Data set: mean nearest-neighbour distance and Debye temperature of crystals that contain scandium

For 8 crystals that contain scandium, we report the mean nearest-neighbour distance and Debye temperature as obtained from calculations with LDA, run in VASP 6.6.1. Unlike the other columns, the mean atomic mass is not calculated in these runs. It is derived from the formula alone.

```json
[
  {"crystal": "ScAlO3", "structure": "R32", "mean atomic mass (u)": 24.0, "mean nearest-neighbour distance (Å)": 1.940, "elastic Debye temperature (K)": 813},
  {"crystal": "Sc2AlInO6", "structure": "R3", "mean atomic mass (u)": 32.8, "mean nearest-neighbour distance (Å)": 1.964, "elastic Debye temperature (K)": 620},
  {"crystal": "Sc3AlSi", "structure": "Pm-3m", "mean atomic mass (u)": 38.0, "mean nearest-neighbour distance (Å)": 2.642, "elastic Debye temperature (K)": 460},
  {"crystal": "ScS", "structure": "rock salt", "mean atomic mass (u)": 38.5, "mean nearest-neighbour distance (Å)": 2.554, "elastic Debye temperature (K)": 532},
  {"crystal": "YScN2", "structure": "P4/mmm", "mean atomic mass (u)": 40.5, "mean nearest-neighbour distance (Å)": 2.320, "elastic Debye temperature (K)": 743},
  {"crystal": "YSc2InN4", "structure": "P4/mmm", "mean atomic mass (u)": 43.7, "mean nearest-neighbour distance (Å)": 2.254, "elastic Debye temperature (K)": 671},
  {"crystal": "Sc2AsP", "structure": "P4/mmm", "mean atomic mass (u)": 49.0, "mean nearest-neighbour distance (Å)": 2.644, "elastic Debye temperature (K)": 478},
  {"crystal": "Sc6In2CN", "structure": "Fm-3m", "mean atomic mass (u)": 52.5, "mean nearest-neighbour distance (Å)": 2.386, "elastic Debye temperature (K)": 545}
]
```

In general, the mean nearest-neighbour distance runs against the Debye temperature: where the Debye temperature is higher, the mean nearest-neighbour distance is usually smaller. An example that runs the other way is YScN2, whose Debye temperature of 743 K is higher than the 620 K of Sc2AlInO6, while its mean nearest-neighbour distance, 2.320 Å, is larger than the 1.964 Å found for Sc2AlInO6. Of all entries, ScAlO3 has the highest Debye temperature, at 813 K, while Sc3AlSi has the lowest Debye temperature, at 460 K.